### Calculated mean nearest-neighbour distance, density and density of states near the Fermi level for crystals that contain nitrogen

The table lists mean nearest-neighbour distance, density and density of states near the Fermi level for 12 crystals that contain nitrogen. All values were calculated with PBE+D3(BJ) in VASP 6.6.1.

| crystal | mean nearest-neighbour distance (Å) | density (g/cm³) | DOS within 0.2 eV of the Fermi level (states/eV per atom) |
|---|---|---|---|
| AlB3As2N2 (Imm2) | 1.77 | 3.3 | 0.04 |
| Al2B3PN4 (R3m) | 1.70 | 3.3 | 0.06 |
| GaB3P2N2 (Cm) | 1.63 | 3.3 | 0.15 |
| InBiNF (P3m1) | 2.15 | 7.7 | 0.18 |
| CuSiN2 (P-6m2) | 1.78 | 4.6 | 0.26 |
| Zn2N (R-3m) | 2.12 | 6.6 | 0.28 |
| CdSe3N (C2/m) | 2.06 | 5.6 | 0.28 |
| SbAsPN (P3m1) | 2.29 | 5.0 | 0.32 |
| InAuNF (R3m) | 2.31 | 9.3 | 0.33 |
| AlAgNCl (R3m) | 2.06 | 4.0 | 0.43 |
| MoN (WC type) | 2.17 | 9.2 | 0.54 |
| CuBiNF (P3m1) | 2.06 | 8.2 | 0.63 |

The density of states near the Fermi level ranges from 0.04 states/eV per atom for AlB3As2N2 to 0.63 states/eV per atom for CuBiNF. Crystals with a higher density of states near the Fermi level tend to have a higher density. AlAgNCl and InBiNF go against this. AlAgNCl has the higher density of states near the Fermi level (0.43 states/eV per atom against 0.18 states/eV per atom) but the lower density (4.0 g/cm³ against 7.7 g/cm³).

Not every crystal here is known to be makeable. Calculations of this kind cannot tell, and some exist only on paper.